**Crystals that contain silicon, calculated volume per atom and Young's modulus**

For 16 crystals that contain silicon, we calculated the volume per atom and Young's modulus with PBEsol, using VASP. The results are collected in the table below. The calculations do not establish that all of these crystals can be made, and a few of them exist only on paper.

```
crystal       structure  volume per atom (Å³)  Young's modulus (GPa)
MnCdCoSi           P4mm                12.926                 202.07
Si3N4             I-43d                 9.613                 369.83
LuIn2Si          P4/mmm                20.988                  84.33
In2CdSiAs4        I-42m                25.940                  75.09
Mg3SiGe2P3N3       P31m                16.355                 107.82
Ti3CoSi8          Pm-3m                16.105                  83.37
CaRh2Si2         I4/mmm                16.348                 205.24
OsSi          CsCl type                12.684                 369.02
SiGeAs2O             Cc                20.381                  58.36
NiPtSi2          Pmn2_1                13.447                 210.91
ZrHfSi2S2          Imma                16.381                 230.58
MnRh2Si         Heusler                12.919                 111.91
CdAg2SiTe4        I-42m                30.549                  41.19
Ti2PdSi2         P4/mbm                14.483                 258.28
MoSiGe           P4/nmm                14.074                 385.87
Al2Ru3Si          P-3m1                12.789                 324.03
```

In most cases, the crystal with the higher Young's modulus has the smaller volume per atom. Against the tendency, the volume per atom of ZrHfSi2S2 is larger than that of MnRh2Si (16.381 Å³ against 12.919 Å³), even though ZrHfSi2S2 has the higher Young's modulus (230.58 GPa against 111.91 GPa).